### The Poisson's ratio, maximum zone-centre phonon frequency without LO shift, Debye temperature and density of crystals that contain tungsten

This table gives calculated Poisson's ratio, maximum zone-centre phonon frequency without LO shift, Debye temperature and density for 9 crystals that contain tungsten. The method is MACE-MPA-0, and the program is MACE 0.3.16.

\begin{tabular}{lrrrr}
\hline
crystal & Poisson's ratio & max. phonon at Γ, no LO shift (cm⁻¹) & elastic Debye temperature (K) & density (g/cm³) \\
\hline
TaW (Cmmm) & 0.3553 & 180 & 301.07 & 17.8 \\
NiW3 (Cu3Au type) & 0.3803 & 155 & 285.00 & 17.3 \\
HfW5CN5 (P3m1) & 0.3152 & 565 & 503.26 & 15.7 \\
TaNbW2 (P4/mmm) & 0.3547 & 221 & 314.83 & 15.6 \\
Co5IrW2 (Amm2) & 0.2822 & 264 & 460.51 & 14.5 \\
NbW2MoC4 (Pmm2) & 0.3147 & 622 & 579.69 & 11.8 \\
TiTaWC3 (Imm2) & 0.2596 & 638 & 612.29 & 11.8 \\
VWN2 (P-3m1) & 0.3134 & 525 & 591.01 & 11.5 \\
TaNb2WC4 (P4/mmm) & 0.2936 & 516 & 591.83 & 11.2 \\
\hline
\end{tabular}

- Of all entries, NiW3 shows the highest Poisson's ratio and TiTaWC3 the lowest Poisson's ratio.
- In general, the Poisson's ratio is lower where the Debye temperature is higher, though not in every case.
- Compare NbW2MoC4 with Co5IrW2: a higher Debye temperature for NbW2MoC4 (579.69 K against 460.51 K) comes with a higher Poisson's ratio (0.3147 against 0.2822).
- The 4 crystals that contain carbon have a mean Poisson's ratio of 0.2958, the others one of 0.3372.